Calculated minimum direct gap, effective electron mass and effective hole mass of crystals of space group Imm2

The minimum direct gap, effective electron mass and effective hole mass reported here for 9 crystals of space group Imm2 are calculated values. I obtained them with LDA, as implemented in GPAW, and list them in the table. The structures used here had been relaxed with PBEsol in advance. The mean atomic mass column requires no calculation, as it is determined by the formula of each crystal.

| crystal | minimum direct gap (eV) | mean atomic mass (u) | electron mass (mₑ) | hole mass (mₑ) |
|---|---|---|---|---|
| Sn2Pb4P2O13 | 1.38 | 64 | 0.238 | 0.9 |
| CaHfAl2O6 | 4.07 | 37 | 1.098 | 1.1 |
| AlGa2As2P | 1.17 | 58 | 0.075 | 0.2 |
| GaB2P3 | 0.77 | 31 | 0.323 | 0.3 |
| Nb2Sn2Pb4O13 | 1.83 | 70 | 0.349 | 1.1 |
| Ga5As3P2 | 0.84 | 64 | 0.053 | 0.1 |
| AlGaInP3 | 1.36 | 51 | 0.146 | 0.2 |
| TaNbN2 | 0.62 | 75 | 0.457 | 0.2 |
| Si4SnC5 | 0.99 | 29 | 0.297 | 0.6 |

As a rule, though not without exception, a crystal with a larger minimum direct gap also has a larger effective hole mass here. The trend breaks down for AlGa2As2P relative to GaB2P3. Its minimum direct gap is larger, at 1.17 eV against 0.77 eV, but its effective hole mass is smaller, at 0.2 mₑ against 0.3 mₑ. Averaged over the 3 crystals that contain oxygen, the effective hole mass is 1.0 mₑ. For the other crystals the mean is 0.3 mₑ.